Density and mean nearest-neighbour distance of crystals that contain oxygen

Here are the calculated density and mean nearest-neighbour distance of 8 crystals that contain oxygen. Method: PET-OMAD-S+D3(BJ), run in UPET. The mean atomic mass is not a calculated result. It follows from the formula.

| crystal | density (g/cm³) | mean nearest-neighbour distance (Å) | mean atomic mass (u) |
|---|---|---|---|
| ZrSnPb2O6 (I4mm) | 8.710 | 2.1309 | 72.03 |
| YTaO4 (P2/c) | 7.791 | 1.9688 | 55.64 |
| NbSbO4 (Pnna) | 5.825 | 1.9395 | 46.44 |
| Li8SnPbO8 (Amm2) | 4.587 | 1.9224 | 28.30 |
| YCuO2 (R-3m) | 5.191 | 1.9086 | 46.11 |
| HfGe3O8 (C2/m) | 7.249 | 1.9040 | 43.70 |
| Ge3SnO8 (C2/m) | 6.468 | 1.8993 | 38.72 |
| ZrSi3O8 (P-4m2) | 2.115 | 1.6419 | 25.29 |

Crystals with a higher mean atomic mass mostly have a larger mean nearest-neighbour distance as well. The trend fails for HfGe3O8 and Li8SnPbO8. HfGe3O8 has the higher mean atomic mass of the two, 43.70 u against 28.30 u. Still, its mean nearest-neighbour distance is smaller, at 1.9040 Å against 1.9224 Å. The mean nearest-neighbour distance is largest for ZrSnPb2O6, with 2.1309 Å, and smallest for ZrSi3O8, with 1.6419 Å.